We calculate mean nearest-neighbour distance and surface energy for 7 films that contain tin with PET-OMat-S, using UPET 0.3.1, and list them below.

```
crystal         crystal structure    film  mean nearest-neighbour distance (Å)  surface energy (J/m²)
Na2LiSn(10-10)           P6_3/mmc  13.0 Å                               2.9688                  0.494
AuPdSn2(11-20)              P-3m1   8.3 Å                               2.7376                  0.642
PtSn4(110)                   Ccce   5.6 Å                               2.7056                  0.457
PdSn(010)                    Pnma   3.9 Å                               2.6981                  0.804
CoSn2(101)                 I4/mcm  10.2 Å                               2.6412                  0.710
PtSnSe(001)                 P2_13   9.5 Å                               2.5410                  0.695
SiSnC2(11-20)                 R3m   6.7 Å                               1.9072                  1.774
```

- The mean nearest-neighbour distance ranges from 1.9072 Å for SiSnC2(11-20) to 2.9688 Å for Na2LiSn(10-10).
- As a rule, where the mean nearest-neighbour distance is larger, the surface energy is lower.
- Not every pair follows the rule. The mean nearest-neighbour distance of PdSn(010) is larger than that of PtSnSe(001), 2.6981 Å against 2.5410 Å, yet its surface energy, 0.804 J/m², is higher than that of PtSnSe(001), 0.695 J/m².